**Computed values for crystals of two elements: density of states near the Fermi level and density**

The table below gives the density of states near the Fermi level and density of 9 crystals of two elements, calculated with r2SCAN+D3(BJ) in the unnamed plane-wave code.

| crystal | DOS within 0.2 eV of the Fermi level (states/eV per atom) | density (g/cm³) |
|---|---|---|
| KO3 (I4/mcm) | 3.2 | 1.510 |
| NbSe2 (R3m) | 0.9 | 6.302 |
| TaSe2 (R3m) | 0.8 | 8.497 |
| TaS2 (R3m) | 0.7 | 6.985 |
| V2In (I4/mmm) | 0.6 | 7.702 |
| PtS2 (P6_3/mmc) | 0.6 | 7.862 |
| NbAl2 (P6/mmm) | 0.6 | 5.105 |
| NiS2 (CdI2 type) | 0.4 | 4.384 |
| Al2Cu (I4/mcm) | 0.3 | 4.606 |

Judged from this table, density and density of states near the Fermi level are not related in any obvious manner.